Table of density and mean nearest-neighbour distance for crystals of space group I-43d

The density and mean nearest-neighbour distance in the following table are calculated values. They were obtained with PBE in GPAW 26.7.0 for 12 crystals of space group I-43d. Unlike the other columns, the mean atomic mass comes straight from the formula and not from the calculations.

| crystal | mean atomic mass (u) | density (g/cm³) | mean nearest-neighbour distance (Å) |
|---|---|---|---|
| Hf3N4 | 84 | 8.9 | 2.0669 |
| Ge3N4 | 39 | 5.5 | 1.8723 |
| La4Rh3 | 123 | 7.8 | 2.8821 |
| Ga | 70 | 6.1 | 2.8538 |
| Sr4As3 | 82 | 4.4 | 3.1496 |
| Sr4Bi3 | 140 | 6.1 | 3.4213 |
| Sn3N4 | 59 | 6.4 | 2.0704 |
| Si3P4 | 30 | 2.6 | 2.2819 |
| Si3N4 | 20 | 3.4 | 1.7613 |
| Sr4Pb3 | 139 | 5.9 | 3.4555 |
| Sr4Sn3 | 101 | 4.5 | 3.4168 |
| Sr4P3 | 63 | 3.7 | 3.0666 |

The mean nearest-neighbour distance ranges from 1.7613 Å for Si3N4 to 3.4555 Å for Sr4Pb3. If you compare the mean nearest-neighbour distance and the mean atomic mass column, you will see that a larger mean nearest-neighbour distance mostly goes with a higher mean atomic mass. One exception is Sr4P3, whose mean nearest-neighbour distance of 3.0666 Å is larger than the 2.0669 Å of Hf3N4, whilst its mean atomic mass, 63 u, is lower than 84 u. Comparing Sr4As3 with La4Rh3 gives another case of this kind. Of the two, Sr4As3 has the larger mean nearest-neighbour distance (3.1496 Å, compared with 2.8821 Å), yet its mean atomic mass (82 u) is lower than that of La4Rh3 (123 u). The mean nearest-neighbour distance is practically the same for La4Rh3 (2.8821 Å) and for Ga (2.8538 Å). Even so, the mean atomic mass of La4Rh3 is 123 u and that of Ga is 70 u.

Measured volumes are usually slightly smaller than those from PBE, and measured densities are correspondingly slightly higher.